PBEsol calculations in Quantum ESPRESSO 7.5 give the surface energy and band gap of the 16 films with (10-10) faces that contain lead listed here.

```
crystal            crystal structure    film  surface energy (J/m²)  band gap (eV)
CdPbSe2(10-10)                P6_3mc   3.7 Å                   0.28           1.18
Pb(10-10)                        hcp  12.0 Å                   0.38           0.00
Pb5Sb(10-10)                     R32   5.2 Å                   0.39           0.00
CdPbS2(10-10)                   R-3m   4.6 Å                   0.39           1.37
Sn2PbSe2S(10-10)               P-3m1  10.9 Å                   0.43           0.22
CdPb2SeS2(10-10)               P-3m1   7.1 Å                   0.44           1.06
Pb3Te2Se(10-10)                P-3m1  11.6 Å                   0.45           0.38
Pb3SeS2(10-10)                 P-3m1  14.6 Å                   0.46           0.69
Pb6Te5Se(10-10)                P-3m1   3.9 Å                   0.47           0.44
Pb6SeS5(10-10)                 P-3m1  10.9 Å                   0.47           0.74
Pb4SeS3(10-10)                  R-3m   3.6 Å                   0.48           0.76
MgPb3S4(10-10)                  R-3m   3.5 Å                   0.51           0.18
K2Ge2Pb2O7(10-10)                P-3  15.0 Å                   0.58           2.51
YGaPb(10-10)                   P-62m  19.9 Å                   0.85           0.00
LiGaPb2O6(10-10)               P-31m  14.0 Å                   1.22           0.24
RhPb(10-10)                   P6/mmm  16.4 Å                   1.23           0.00
```

The surface energy does not follow the band gap in any clear way here. The 8 crystals that contain selenium have a mean surface energy of 0.43 J/m², the others one of 0.69 J/m².